## Calculated densities of states near the Fermi level of crystals of space group P-3m1

For 6 crystals of space group P-3m1 we calculated the densities of states near the Fermi level with PBEsol, using GPAW with local orbitals, and collected the results in the table below. Unlike the other columns, the mean atomic mass does not come from the calculations but from the formula of each crystal.

| crystal | DOS within 0.2 eV of the Fermi level (states/eV per atom) | mean atomic mass (u) |
|---|---|---|
| AgAu2 | 0.3 | 167 |
| In3Sb2As | 0.5 | 110 |
| Rh3Si2 | 0.2 | 73 |
| YAl2Ge2 | 0.3 | 58 |
| SrAl2Ge2 | 0.1 | 57 |
| CaAl2Ge2 | 0.1 | 48 |

Across the table, a higher density of states near the Fermi level tends to go with a higher mean atomic mass. In3Sb2As and AgAu2 are an example where the tendency fails: the density of states near the Fermi level of In3Sb2As is higher (0.5 states/eV per atom against 0.3 states/eV per atom), and still its mean atomic mass, 110 u, is lower than the 167 u found for AgAu2. On average, the density of states near the Fermi level is 0.2 states/eV per atom for the 3 crystals that contain germanium, and 0.3 states/eV per atom for the rest.